12 films with (010) faces with their work function and surface energy, calculated with PBE in GPAW 26.7.0.

| crystal | crystal structure | film | work function (eV) | surface energy (J/m²) |
|---|---|---|---|---|
| BaSrBi(010) | Imm2 | 5.3 Å | 2.07 | 0.33 |
| CaZnCd(010) | Ima2 | 4.0 Å | 2.73 | 0.70 |
| ZrHfWN3(010) | Imm2 | 6.7 Å | 2.95 | 1.41 |
| LiZrNbCu(010) | Pmm2 | 10.9 Å | 3.89 | 1.32 |
| TiAlAs(010) | Fdd2 | 4.4 Å | 3.93 | 1.33 |
| TiAl6W(010) | C2/m | 9.5 Å | 4.33 | 1.80 |
| TaNbAl6(010) | C2/m | 5.8 Å | 4.40 | 2.00 |
| NbMoAs2(010) | P2_1/m | 5.2 Å | 4.42 | 1.53 |
| TiMo(010) | Cmmm | 11.7 Å | 4.56 | 2.15 |
| FeCo(010) | Cmmm | 10.1 Å | 4.90 | 2.27 |
| Si4GeC3(010) | Cm | 4.8 Å | 4.97 | 1.27 |
| VPt2(010) | Immm | 3.8 Å | 5.48 | 2.48 |

Surface energy is highest for VPt2(010) (2.48 J/m²) and lowest for BaSrBi(010) (0.33 J/m²). On the whole, the higher the surface energy, the larger the work function. For TiAl6W(010) the surface energy is higher than for Si4GeC3(010) (1.80 J/m², 1.27 J/m²), but the work function is smaller (4.33 eV, 4.97 eV).